# Density of states near the Fermi level and shear modulus for a set of crystals of three elements

The table lists density of states near the Fermi level and shear modulus for 9 crystals of three elements. All values were calculated with PBE+D3 in CP2K.

```
crystal           DOS within 0.2 eV of the Fermi level (states/eV per atom)  shear modulus (GPa)
GePb3C2 (Imm2)                                                        0.158                   31
SiSnC2 (R3m)                                                          0.072                   95
GeSn2Sb (Cm)                                                          0.478                   21
Zn2HgSe3 (Immm)                                                       0.387                   28
Al2TeSe2 (R-3m)                                                       0.185                   22
GaAlAs2 (P4/mmm)                                                      0.505                   22
GaGeSn2 (Cm)                                                          0.479                   19
Lu2BiAs (R-3m)                                                        0.179                   43
GeSn3C2 (Imm2)                                                        0.081                   55
```

Of all entries, GaAlAs2 has the highest density of states near the Fermi level (0.505 states/eV per atom) and SiSnC2 the lowest (0.072 states/eV per atom). A higher density of states near the Fermi level mostly goes with a lower shear modulus here. Against this trend, the shear modulus of GaAlAs2 (22 GPa) is higher than that of GeSn2Sb (21 GPa), even though the density of states near the Fermi level of GaAlAs2 (0.505 states/eV per atom) is higher than that of GeSn2Sb (0.478 states/eV per atom).